Data on crystals that contain phosphorus: bulk modulus and Poisson's ratio

The table below gives the bulk modulus and Poisson's ratio of 8 crystals that contain phosphorus, calculated with LDA in VASP. The column of mean atomic mass follows directly from each formula rather than from the calculations.

| crystal | structure | bulk modulus (GPa) | Poisson's ratio | mean atomic mass (u) |
|---|---|---|---|---|
| AsPI6 | R3 | 18.80 | 0.2438 | 108.4 |
| In2AsP | P3m1 | 64.61 | 0.2980 | 83.9 |
| Y4AsPS3 | P-6m2 | 75.22 | 0.3046 | 62.0 |
| Ga2AsP | P3m1 | 81.83 | 0.2464 | 61.3 |
| AgPN2 | I-42d | 216.65 | 0.3230 | 41.7 |
| Al2AsP | P3m1 | 82.05 | 0.2803 | 40.0 |
| Al4AsP3 | Amm2 | 85.87 | 0.2751 | 34.5 |
| BP | zinc blende | 174.54 | 0.1359 | 20.9 |

Of the crystals listed, AgPN2 has the highest bulk modulus (216.65 GPa) and AsPI6 the lowest bulk modulus (18.80 GPa). Where the bulk modulus is higher, the mean atomic mass is generally lower.

AgPN2 is an exception: its bulk modulus is higher than that of Al4AsP3 (216.65 GPa against 85.87 GPa), yet its mean atomic mass is higher (41.7 u against 34.5 u). Replacing one element by the next in its group lowers the bulk modulus each time: Al2AsP 82.05 GPa, Ga2AsP 81.83 GPa, In2AsP 64.61 GPa.